# Volume per atom, density and density of states near the Fermi level of crystals of four elements

Below are the volume per atom, density and density of states near the Fermi level of 9 crystals of four elements. They were calculated with GPAW, using PBE. Unlike the other columns, the mean atomic mass was obtained from the formula alone.

```
crystal	volume per atom (Å³)	mean atomic mass (u)	density (g/cm³)	DOS within 0.2 eV of the Fermi level (states/eV per atom)
K2Pb2CS (P3m1)	29.254	89.44	5.08	0.83
Y4AlPd4Bi (P4/m)	22.317	101.73	7.57	0.57
PtSnPbC (P3m1)	21.623	133.25	10.23	0.46
LiMgHgPd (F-43m)	17.364	84.56	8.09	0.36
HfTi3Si2Ge2 (Pmm2)	16.306	65.44	6.66	0.52
Ti6GaBSb (P-6)	16.069	54.39	5.62	0.67
TiTaCuRu (P4mm)	15.068	98.36	10.84	0.59
Ti3Co3Si2Ge (P-6)	13.248	49.91	6.26	0.79
Sr2RuSnO6 (C2/m)	13.112	49.10	6.22	0.50
```

At 29.254 Å³, K2Pb2CS showed the largest volume per atom of the table. Sr2RuSnO6 showed the smallest volume per atom, at 13.112 Å³. A higher mean atomic mass generally went together with a larger volume per atom. PtSnPbC was an exception when compared with K2Pb2CS. Its mean atomic mass was higher, 133.25 u against 89.44 u, and yet its volume per atom was smaller, 21.623 Å³ against 29.254 Å³. Averaged over the 4 crystals that contain titanium, the volume per atom was 15.173 Å³. For the remaining crystals the mean was 20.734 Å³.